Elastic constant C33, elastic constant C44, Debye temperature and volume per atom for crystals that contain aluminium

The elastic constant C33, elastic constant C44, Debye temperature and volume per atom given below for 8 crystals that contain aluminium were obtained from PBE calculations performed with the unnamed code.

<table>
<tr><th>crystal</th><th>structure</th><th>C33 (GPa)</th><th>C44 (GPa)</th><th>elastic Debye temperature (K)</th><th>volume per atom (Å³)</th></tr>
<tr><td>TaAl3</td><td>I4/mmm</td><td>276.0</td><td>103.45</td><td>508.81</td><td>15.9</td></tr>
<tr><td>AlW3C2</td><td>P6_3/mmc</td><td>378.1</td><td>98.13</td><td>394.71</td><td>12.6</td></tr>
<tr><td>HfTiAlCuO6</td><td>R3</td><td>238.0</td><td>53.63</td><td>474.49</td><td>10.6</td></tr>
<tr><td>Al2SbAs</td><td>P-4m2</td><td>88.1</td><td>42.26</td><td>324.59</td><td>26.7</td></tr>
<tr><td>Al5As2P3</td><td>R3m</td><td>152.0</td><td>38.76</td><td>463.54</td><td>21.9</td></tr>
<tr><td>Al5GaP6</td><td>P31m</td><td>169.5</td><td>38.10</td><td>507.81</td><td>20.9</td></tr>
<tr><td>Al4SbAsP2</td><td>R3m</td><td>138.3</td><td>34.09</td><td>402.30</td><td>23.6</td></tr>
<tr><td>AlRh</td><td>P3m1</td><td>327.5</td><td>33.66</td><td>383.08</td><td>14.5</td></tr>
</table>

There is a general tendency for the volume per atom to decrease as the elastic constant C33 increases. The trend does not hold for AlRh and HfTiAlCuO6. The elastic constant C33 is higher for AlRh (327.5 GPa) than for HfTiAlCuO6 (238.0 GPa), but the volume per atom of AlRh, 14.5 Å³, is larger than the 10.6 Å³ of HfTiAlCuO6. Averaged over the 3 crystals that contain arsenic, the volume per atom is 24.1 Å³. For the other crystals the average is 14.9 Å³.